### Computed substitution energy and gap between filled and empty levels of point defects in crystals that contain chlorine

We report the substitution energy and gap between filled and empty levels of 8 point defects in crystals that contain chlorine. All values were obtained from PBEsol calculations performed with VASP.

| crystal | crystal structure | defect | substitution energy (eV) | gap between filled and empty levels (eV) |
|---|---|---|---|---|
| AgCl | rock salt | Li-doped, cell of 32 atoms | -2.79 | 0.8 |
| K2NaCl3 | P-3m1 | Rb-doped, cell of 24 atoms | 0.08 | 4.9 |
| NaAgCl2 | P4/mmm | S-doped, cell of 32 atoms | 1.54 | 0.0 |
| K4Br3Cl | Im-3m | S-doped, cell of 32 atoms | 3.13 | 0.0 |
| ZrNCl | – | I-doped, sheet, cell of 24 atoms | 0.95 | 1.8 |
| CsCl | rock salt | K-doped, cell of 32 atoms | 0.19 | 4.8 |
| Cs2LiInCl4 | P4mm | Se-doped, cell of 32 atoms | 3.42 | 0.0 |
| CaCl2 | Pnnm | Br-doped, cell of 24 atoms | 0.44 | 5.1 |

The data indicate an inverse tendency: where the substitution energy is higher, the gap between filled and empty levels is mostly smaller. A counterexample is given by Br-doped CaCl2 and Li-doped AgCl. With a substitution energy of 0.44 eV, Br-doped CaCl2 exceeds Li-doped AgCl (-2.79 eV) in this respect, but its gap between filled and empty levels, 5.1 eV, is larger than the 0.8 eV found for Li-doped AgCl.

All defects are neutral, and their energies refer to the exchange of atoms with the pure elements.